We calculate effective hole mass, minimum direct gap and effective electron mass for 9 crystals that contain arsenic with AM05, running SIESTA, and list the results below. We take structures that were relaxed beforehand with PBEsol, not with the method of these calculations.

```
crystal      structure  hole mass (mₑ)  minimum direct gap (eV)  electron mass (mₑ)
GaIn2BAs4          I-4            0.10                    0.636               0.045
Al2GaIn2As5        R3m            0.11                    0.307               0.040
Al2InSb2As       I-4m2            0.11                    0.462               0.055
Ga5As4P          I-4m2            0.11                    0.862               0.050
Al2GaSb2As       I-4m2            0.13                    0.495               0.065
AlGa6As4P3         R3m            0.18                    1.055               0.184
Ag3AsO3            R3c            1.15                    2.210               1.159
RbKAs2F12          P-1            5.39                    5.128               0.931
CsKAs2F12          P-1            6.83                    5.198               0.928
```

For the effective electron mass, Ag3AsO3 leads the table with 1.159 mₑ, and Al2GaIn2As5 comes last with 0.040 mₑ. The table shows the effective hole mass mostly following the effective electron mass: larger effective electron mass, larger effective hole mass. Not every pair follows the pattern. For Ag3AsO3 and CsKAs2F12, the effective electron masses are 1.159 mₑ and 0.928 mₑ, so Ag3AsO3 has the larger effective electron mass, yet the effective hole masses are 1.15 mₑ and 6.83 mₑ, and the effective hole mass of Ag3AsO3 is the smaller one. Among these crystals, 5 contain gallium. Their effective electron mass averages 0.077 mₑ, while the rest average 0.768 mₑ.